**Calculated minimum direct gap and electron affinity of films that contain silicon**

Here we look at 8 films that contain silicon. Their minimum direct gap and electron affinity, given in the table, come from calculations with PBE carried out in SIESTA. The calculations were done on structures relaxed beforehand with a separate method, PBEsol.

| crystal | crystal structure | film | minimum direct gap (eV) | electron affinity (eV) |
|---|---|---|---|---|
| Si2Ge3Sn(11-20) | P3m1 | 4.1 Å, H-capped | 2.180 | 2.77 |
| SiGe(100) | Imm2 | 5.9 Å, H-capped | 1.552 | 3.15 |
| TaSiC2(11-20) | R3m | 6.4 Å | 0.409 | 3.83 |
| Si3N4(0001) | P6_3/m | 5.8 Å | 2.279 | 3.79 |
| KAgSiO3(001) | C2/c | 7.5 Å | 2.482 | 2.65 |
| Si2GeSn(11-20) | R3m | 4.1 Å, H-capped | 2.076 | 2.87 |
| SiC(10-10) | wurtzite | 13.3 Å, H-capped | 2.946 | 2.32 |
| Si2Sn(11-20) | P3m1 | 6.2 Å, H-capped | 1.507 | 3.22 |

Of all the crystals in the table, TaSiC2(11-20) has the largest electron affinity, 3.83 eV, and SiC(10-10) the smallest, 2.32 eV. Broadly speaking, the crystals with a larger electron affinity are those with a smaller minimum direct gap, though the link is a tendency rather than a rule. One exception is Si3N4(0001) compared with SiGe(100). Its electron affinity of 3.79 eV exceeds the 3.15 eV of SiGe(100), while its minimum direct gap of 2.279 eV is larger than the 1.552 eV of SiGe(100). A similar electron affinity does not guarantee a similar minimum direct gap. For TaSiC2(11-20) and Si3N4(0001) the electron affinity is 3.83 eV and 3.79 eV, but the minimum direct gap is 0.409 eV and 2.279 eV.